**Band gap, effective electron mass and effective hole mass for crystals that contain zirconium**

15 crystals that contain zirconium, band gap, effective electron mass and effective hole mass. All values calculated with mBJ in VASP. Before these calculations, all structures had been relaxed with PBE.

| crystal | structure | band gap (eV) | electron mass (mₑ) | hole mass (mₑ) |
|---|---|---|---|---|
| ZrGe2N4 | R3m | 1.760 | 0.191 | 0.76 |
| ZrGeSn2O8 | Pmm2 | 2.275 | 0.346 | 2.09 |
| ZrTiGe2O6 | I4mm | 2.643 | 0.491 | 0.85 |
| ZrHfTiGeO8 | Pmmm | 2.889 | 0.556 | 2.16 |
| ZrTiPb2O6 | Imm2 | 3.096 | 1.171 | 0.66 |
| ZrHf2Pb3O9 | Cmm2 | 3.250 | 0.380 | 0.74 |
| ZrTiPb2O6 | Cm | 3.338 | 1.181 | 0.67 |
| ZrSnPb2O6 | P4mm | 3.381 | 0.414 | 0.85 |
| Zr2SiGeO8 | Cmm2 | 3.924 | 2.371 | 2.53 |
| ZrSiN2O | Cc | 4.154 | 2.529 | 2.51 |
| ZrO2 | fluorite | 4.431 | 1.064 | 0.75 |
| ZrHfO4 | Cmmm | 4.545 | 0.949 | 2.25 |
| Zr3Hf2O10 | R-3m | 4.599 | 1.402 | 0.78 |
| ZrHfO4 | P-4m2 | 5.309 | 1.264 | 1.59 |
| ZrHf3O8 | P-4m2 | 5.405 | 1.721 | 1.51 |

Of the crystals listed, ZrHf3O8 has the largest band gap and ZrGe2N4 the smallest. Crystals with a larger band gap mostly have a larger effective electron mass as well. ZrHfO4 (P-4m2) and ZrSiN2O depart from this. The band gap of ZrHfO4 (P-4m2) is larger (5.309 eV against 4.154 eV), but its effective electron mass is smaller (1.264 mₑ against 2.529 mₑ). Of the crystals listed, 5 contain germanium. Their mean band gap is 2.698 eV, against 4.151 eV for the others.